Computed product of resistivity and mean free path, Drude plasma energy and mean nearest-neighbour distance of crystals that contain sodium

Calculated values of product of resistivity and mean free path, Drude plasma energy and mean nearest-neighbour distance follow for 13 crystals that contain sodium. Method: PBEsol. Program: unnamed code.

```
crystal    structure  resistivity × mean free path (×10⁻¹⁶ Ω m²)  Drude plasma energy (eV)  mean nearest-neighbour distance (Å)
NaAg2    cubic Laves                                        13.7                       6.0                                2.936
NaAu2    cubic Laves                                        15.5                       5.6                                2.917
NaSr       CsCl type                                        16.7                       4.4                                3.858
NaTiS2          R-3m                                        16.3                       3.4                                2.539
Na2F       CdI2 type                                        28.2                       3.8                                2.371
NaPd           Fd-3m                                        14.8                       4.3                                2.831
NaAlGa        P4/nmm                                        15.5                       5.1                                2.803
NaAlGe        P4/nmm                                        65.5                       1.9                                2.777
NaZnGe        P4/nmm                                        16.8                       5.0                                2.726
NaTiSe2         R-3m                                        21.8                       2.7                                2.670
NaIn2    cubic Laves                                        11.9                       6.5                                3.239
Na2Au         I4/mcm                                        15.3                       5.9                                2.949
Na2Li         I4/mcm                                        14.2                       5.5                                3.258
```

Crystals with a higher Drude plasma energy mostly have a smaller product of resistivity and mean free path. Compare NaAu2 and NaPd. Drude plasma energy: 5.6 eV and 4.3 eV. Product of resistivity and mean free path: 15.5 ×10⁻¹⁶ Ω m² and 14.8 ×10⁻¹⁶ Ω m². So NaAu2 has the higher Drude plasma energy but the larger product of resistivity and mean free path.

The same kind of exception occurs for NaZnGe and NaTiS2. NaZnGe has the higher Drude plasma energy, 5.0 eV compared with 3.4 eV. Its product of resistivity and mean free path, however, is larger, 16.8 ×10⁻¹⁶ Ω m² compared with 16.3 ×10⁻¹⁶ Ω m². The Drude plasma energy ranges from 1.9 eV for NaAlGe to 6.5 eV for NaIn2.